### Point defects in crystals that contain antimony: maximum shift of a host atom, defect formation energy and outward shift of the neighbours

These 12 point defects in crystals that contain antimony are listed with their maximum shift of a host atom, defect formation energy and outward shift of the neighbours, which we calculated with SevenNet-l3i5 in SevenNet.

| crystal | crystal structure | defect | max. shift of a host atom (Å) | defect formation energy (eV) | mean outward shift of neighbours (Å) |
|---|---|---|---|---|---|
| InAlSb2 | R3m | Sb vacancy (next to 3 Al and 1 In), cell of 27 atoms | 2.81 | 1.847 | -0.6 |
| Al2SbAs | P-4m2 | Sb vacancy, cell of 31 atoms | 0.66 | 2.539 | -0.6 |
| Al3In3Sb4P2 | P3m1 | In vacancy (next to 4 Sb), cell of 35 atoms | 0.43 | 0.602 | -0.4 |
| In7SbAs6 | I-4m2 | In vacancy (site 4 of 4), cell of 27 atoms | 0.40 | 1.482 | -0.4 |
| GaInSbAs | R3m | Ga vacancy, cell of 27 atoms | 0.30 | 1.246 | -0.2 |
| Ge2BiSb3Te8 | P1 | Te vacancy (site 1 of 8), cell of 27 atoms | 0.81 | 0.586 | -0.1 |
| AlSb | zinc blende | Al-on-Sb antisite, cell of 32 atoms | 0.04 | 1.153 | 0.0 |
| TaRuSb | half-Heusler | Sb vacancy, cell of 23 atoms | 0.06 | 2.481 | 0.0 |
| Li6SbAsO8 | P2 | Li vacancy (site 4 of 6), cell of 31 atoms | 0.13 | 3.966 | 0.1 |
| BSb | zinc blende | Sb vacancy, cell of 31 atoms | 0.25 | 4.894 | 0.3 |
| ScSbTe2Se | – | Te vacancy (next to 3 Sc), sheet, cell of 34 atoms | 0.38 | 1.075 | 0.4 |
| AlB5Sb6 | P3m1 | Sb vacancy (site 3 of 6), cell of 47 atoms | 1.30 | 1.941 | 1.0 |

In this table, defect formation energy and maximum shift of a host atom show no clear relation. Looking at defect formation energy, the range runs from 0.586 eV for the Te vacancy in Ge2BiSb3Te8 up to 4.894 eV for the Sb vacancy in BSb.

All defects here are neutral. Their energies are for atoms exchanged with the pure elements.